PBEsol calculations in Quantum ESPRESSO give the density of states near the Fermi level, volume per atom, Fermi velocity and formation energy of the 13 crystals of space group F-43m listed here.

```
crystal	DOS within 0.2 eV of the Fermi level (states/eV per atom)	volume per atom (Å³)	mean Fermi velocity (×10⁵ m/s)	formation energy (eV/atom)
TiNiCuW	1.34	13.3	2.10	0.1425
MnCoAgGe	0.82	13.5	3.48	0.2181
Li2InNi	0.46	14.3	6.86	-0.2012
InNi2Au	0.63	14.5	5.47	0.0145
MnAgPtGe	0.36	15.3	5.78	-0.0525
CuAgPdSn	0.32	15.9	10.37	-0.1627
NiAg2Sn	0.42	16.1	8.02	0.0289
LiPtRhBi	0.88	16.3	2.82	-0.1972
AgPd2Sn	0.39	16.4	9.41	-0.2974
NaPtRhBi	0.89	17.7	2.63	0.0522
LiMgAuSn	0.17	18.0	8.11	-0.4461
CdPtRhBi	0.91	18.1	3.43	-0.0311
CdAg2Pb	0.35	20.8	10.76	0.1355
```

In most cases, the crystals with the higher density of states near the Fermi level have the lower Fermi velocity. Against this tendency, NiAg2Sn has a higher density of states near the Fermi level than MnAgPtGe (0.42 states/eV per atom against 0.36 states/eV per atom) and yet a higher Fermi velocity (8.02 ×10⁵ m/s against 5.78 ×10⁵ m/s). The 4 crystals that contain tin have a mean density of states near the Fermi level of 0.33 states/eV per atom, the others one of 0.74 states/eV per atom. Of all entries, TiNiCuW has the highest density of states near the Fermi level (1.34 states/eV per atom) and LiMgAuSn the lowest (0.17 states/eV per atom).